## A computational survey of electron affinity, band gap and ionisation energy in films with (11-20) faces that contain phosphorus

Using Quantum ESPRESSO 7.5 at the PBE level, we have calculated the electron affinity, band gap and ionisation energy of 15 films with (11-20) faces that contain phosphorus. The results are collected in the table below.

<table>
<tr><th>crystal</th><th>crystal structure</th><th>film</th><th>electron affinity (eV)</th><th>band gap (eV)</th><th>ionisation energy (eV)</th></tr>
<tr><td>Li2ZnCdP2(11-20)</td><td>R3m</td><td>8.4 Å</td><td>3.128</td><td>1.1</td><td>4.21</td></tr>
<tr><td>Ga2PN(11-20)</td><td>R3m</td><td>3.6 Å</td><td>3.423</td><td>2.3</td><td>5.68</td></tr>
<tr><td>Al2Ga2PN3(11-20)</td><td>P3m1</td><td>6.6 Å</td><td>3.783</td><td>1.3</td><td>5.03</td></tr>
<tr><td>GaP(11-20)</td><td>wurtzite</td><td>9.7 Å</td><td>3.876</td><td>1.6</td><td>5.47</td></tr>
<tr><td>Ga4SbAsP2(11-20)</td><td>–</td><td>8 Å, As at the surface</td><td>3.912</td><td>1.2</td><td>5.16</td></tr>
<tr><td>Al3Ga2AsP4(11-20)</td><td>R3m</td><td>7.9 Å</td><td>4.218</td><td>1.3</td><td>5.48</td></tr>
<tr><td>GaBPN(11-20)</td><td>R3m</td><td>8.0 Å</td><td>4.313</td><td>0.9</td><td>5.19</td></tr>
<tr><td>Al2AsP(11-20)</td><td>P3m1</td><td>6.0 Å</td><td>4.458</td><td>1.1</td><td>5.55</td></tr>
<tr><td>Ga2In2AsPN2(11-20)</td><td>–</td><td>7 Å, P at the surface</td><td>4.486</td><td>0.2</td><td>4.68</td></tr>
<tr><td>Mg2Sn2As3P(11-20)</td><td>–</td><td>9 Å, P at the surface</td><td>4.532</td><td>0.6</td><td>5.16</td></tr>
<tr><td>BP(11-20)</td><td>wurtzite</td><td>8.0 Å</td><td>4.554</td><td>1.1</td><td>5.66</td></tr>
<tr><td>Al3In2As3P2(11-20)</td><td>R3m</td><td>6.2 Å</td><td>4.768</td><td>0.6</td><td>5.32</td></tr>
<tr><td>B3SbP2(11-20)</td><td>P3m1</td><td>6.8 Å</td><td>4.792</td><td>0.3</td><td>5.06</td></tr>
<tr><td>ZnSiAsP(11-20)</td><td>R3m</td><td>7.8 Å</td><td>4.805</td><td>0.1</td><td>4.95</td></tr>
<tr><td>Al2GaAsP2(11-20)</td><td>P3m1</td><td>5.9 Å</td><td>4.994</td><td>0.5</td><td>5.45</td></tr>
</table>

- The electron affinity and the band gap broadly move in opposite directions: where the former is larger, the latter is usually smaller.
- One exception is Al3Ga2AsP4(11-20) relative to Li2ZnCdP2(11-20). The electron affinity is 4.218 eV for Al3Ga2AsP4(11-20) and 3.128 eV for Li2ZnCdP2(11-20), but the band gap of Al3Ga2AsP4(11-20), 1.3 eV, is larger than the 1.1 eV of Li2ZnCdP2(11-20).
- Despite an almost identical electron affinity, at 4.458 eV for Al2AsP(11-20) and 4.486 eV for Ga2In2AsPN2(11-20), the two crystals differ markedly in band gap: 1.1 eV against 0.2 eV.
- Ga2PN(11-20) shows the largest band gap of the set (2.3 eV). At the other end lies ZnSiAsP(11-20), with 0.1 eV.
- Averaged over the 8 crystals that contain arsenic, the band gap is 0.7 eV. For the other crystals the mean is 1.2 eV.